Computed elastic constant C11, density and elastic constant C33 in crystals of four elements

For this exercise I calculated the elastic constant C11, density and elastic constant C33 of 6 crystals of four elements with SevenNet-l3i5, running SevenNet, and collected the results in the table below. The formula alone fixes the mean atomic mass, so this column does not depend on the calculations.

| crystal | C11 (GPa) | density (g/cm³) | C33 (GPa) | mean atomic mass (u) |
|---|---|---|---|---|
| La2AlBiO6 (R-3) | 222.39 | 7.2 | 163 | 60.98 |
| Ba2TiRuO6 (P4/mmm) | 252.38 | 6.5 | 259 | 51.96 |
| ScZrTaO6 (P4_2nm) | 243.21 | 6.1 | 414 | 45.90 |
| AlInBiAs (R3m) | 59.34 | 5.5 | 74 | 106.43 |
| Ti2CdGeO6 (R3) | 179.69 | 4.9 | 77 | 37.68 |
| Mg2Zn2SeS3 (P3m1) | 85.59 | 3.3 | 100 | 44.32 |

No crystal in the table has an elastic constant C33 above that of ScZrTaO6 (414 GPa) or below that of AlInBiAs (74 GPa). I see a tendency for elastic constant C33 and elastic constant C11 to go up together, with some exceptions. Among the exceptions I count ScZrTaO6 and Ba2TiRuO6. Here the crystal with the higher elastic constant C33, ScZrTaO6 (414 GPa against 259 GPa), has the lower elastic constant C11 (243.21 GPa against 252.38 GPa).